The table below lists the formation energy, bulk modulus, longitudinal speed of sound and transverse speed of sound of 12 crystals that contain selenium. All values were calculated with PBEsol in the unnamed plane-wave code.

| crystal | formation energy (eV/atom) | bulk modulus (GPa) | longitudinal speed of sound (km/s) | transverse speed of sound (km/s) |
|---|---|---|---|---|
| Bi2SeS2 (Pnma) | -0.393 | 37.85 | 2.760 | 1.367 |
| GaAuSiSe4 (I-4) | -0.353 | 39.77 | 3.309 | 1.799 |
| Ba2HfSe4 (I4/mmm) | -1.755 | 53.25 | 3.800 | 2.058 |
| Ga2Ag2TeSe3 (Fmm2) | -0.327 | 55.91 | 3.684 | 1.731 |
| GeSn5Se6 (C2/m) | -0.405 | 56.57 | 4.032 | 2.308 |
| MgWSe4 (P2/c) | -0.419 | 56.76 | 3.591 | 1.703 |
| GaInAg2Se4 (I-4) | -0.390 | 57.11 | 3.697 | 1.681 |
| SnPb5Se2S4 (Cmmm) | -0.527 | 58.22 | 3.611 | 2.010 |
| Al2GaAg3Se6 (C2) | -0.485 | 61.48 | 4.021 | 1.843 |
| Mg2TiGeSe6 (R3) | -0.799 | 62.69 | 4.283 | 1.997 |
| Sc5As4Se (I4/m) | -1.515 | 92.87 | 5.852 | 3.457 |
| Ta4Se3SN4 (I4mm) | -0.869 | 203.74 | 5.174 | 2.447 |

At -0.327 eV/atom, the formation energy of Ga2Ag2TeSe3 is the highest in the table. At the other end stands Ba2HfSe4, with -1.755 eV/atom. The transverse speed of sound mostly falls as the formation energy rises. Compare Ga2Ag2TeSe3 with Bi2SeS2. The formation energy is -0.327 eV/atom for Ga2Ag2TeSe3 and -0.393 eV/atom for Bi2SeS2. The transverse speed of sound, however, is 1.731 km/s for Ga2Ag2TeSe3 and 1.367 km/s for Bi2SeS2, so it is higher for Ga2Ag2TeSe3. A further exception appears when GeSn5Se6 is compared with Mg2TiGeSe6. Here GeSn5Se6 shows the higher formation energy (-0.405 eV/atom against -0.799 eV/atom). Yet its transverse speed of sound of 2.308 km/s is higher than the 1.997 km/s found for Mg2TiGeSe6. Of the crystals in the table, 4 contain gallium. Their formation energy averages -0.389 eV/atom, against -0.835 eV/atom for the others.